Using VASP with PBEsol, we calculated the band gap and volume per atom of 7 crystals of space group P-43m that contain oxygen, and the results are collected in the table. Calculated with PBEsol, band gaps tend to be smaller than measured ones.

| crystal | band gap (eV) | volume per atom (Å³) |
|---|---|---|
| Hf3SnO8 | 3.922 | 10.862 |
| Be4Se3O | 1.438 | 13.931 |
| Be4S3O | 2.324 | 12.074 |
| La4ZnAs4O | 0.000 | 24.451 |
| Zn4S3O | 1.010 | 17.160 |
| Be4Te3O | 0.000 | 17.336 |
| Zn4SeO3 | 0.000 | 14.028 |

Along the series Be4S3O 2.324 eV, Be4Se3O 1.438 eV, Be4Te3O 0.000 eV, only one element changes, moving down its group, and the band gap falls at each step. In general, a larger band gap goes with a smaller volume per atom in this table. Zn4S3O and Zn4SeO3 run against this tendency: Zn4S3O has the larger band gap of the two (1.010 eV against 0.000 eV), yet its volume per atom is larger (17.160 Å³ against 14.028 Å³). Crystals that contain zinc, 3 in all, reach a mean band gap of 0.337 eV. The remaining ones come to 1.921 eV.